Calculations with CHGNet 0.3.0 in the chgnet package provide the density and volume per atom of the 8 crystals of the CsCl type compiled below. The column for mean atomic mass is derived from the formula and does not depend on the calculations.

```json
[
  {"crystal": "CoSi", "mean atomic mass (u)": 43.5, "density (g/cm³)": 6.9, "volume per atom (Å³)": 10.421},
  {"crystal": "ZrNi", "mean atomic mass (u)": 75.0, "density (g/cm³)": 7.5, "volume per atom (Å³)": 16.539},
  {"crystal": "AlPt", "mean atomic mass (u)": 111.0, "density (g/cm³)": 12.5, "volume per atom (Å³)": 14.756},
  {"crystal": "MgPd", "mean atomic mass (u)": 65.4, "density (g/cm³)": 6.7, "volume per atom (Å³)": 16.177},
  {"crystal": "LaMg", "mean atomic mass (u)": 81.6, "density (g/cm³)": 4.3, "volume per atom (Å³)": 31.298},
  {"crystal": "ZrCo", "mean atomic mass (u)": 75.1, "density (g/cm³)": 7.7, "volume per atom (Å³)": 16.296},
  {"crystal": "AlRh", "mean atomic mass (u)": 64.9, "density (g/cm³)": 7.9, "volume per atom (Å³)": 13.570},
  {"crystal": "MnAu", "mean atomic mass (u)": 126.0, "density (g/cm³)": 12.5, "volume per atom (Å³)": 16.732}
]
```

For the majority of entries, a higher mean atomic mass is accompanied by a larger volume per atom. The tendency does not hold for AlPt relative to ZrNi: with 111.0 u against 75.0 u, AlPt has the higher mean atomic mass, but its volume per atom of 14.756 Å³ is smaller than that of ZrNi, 16.539 Å³.